# Calculated density and mean nearest-neighbour distance of crystals that contain tellurium

Given below are density and mean nearest-neighbour distance of 9 crystals that contain tellurium, as calculated with r2SCAN using the unnamed code.

```
crystal                density (g/cm³)  mean nearest-neighbour distance (Å)
CsTeO4 (I4_1/amd)                  4.1                                 2.03
AlAgTeSe (I2_12_12_1)              5.1                                 2.54
RbGaTe2 (P6_3/mmc)                 5.2                                 3.07
MgCd5Te4Se2 (P3m1)                 5.3                                 2.75
ZnTe2O5 (Pbcn)                     5.7                                 1.91
Sn8Te4SeS3 (R-3m)                  6.0                                 3.00
Cd4HgTe4Se (Imm2)                  6.1                                 2.77
Zn2Hg2TeS3 (P3m1)                  6.3                                 2.46
Lu3ZrTe4 (Pm-3m)                   8.7                                 2.99
```

Of all entries, Lu3ZrTe4 has the highest density (8.7 g/cm³) and CsTeO4 the lowest (4.1 g/cm³). The mean nearest-neighbour distance and the density vary independently of each other in this set, as far as can be seen. Sn8Te4SeS3 and Lu3ZrTe4 have nearly the same mean nearest-neighbour distance (3.00 Å and 2.99 Å), but their density differs clearly: 6.0 g/cm³ against 8.7 g/cm³.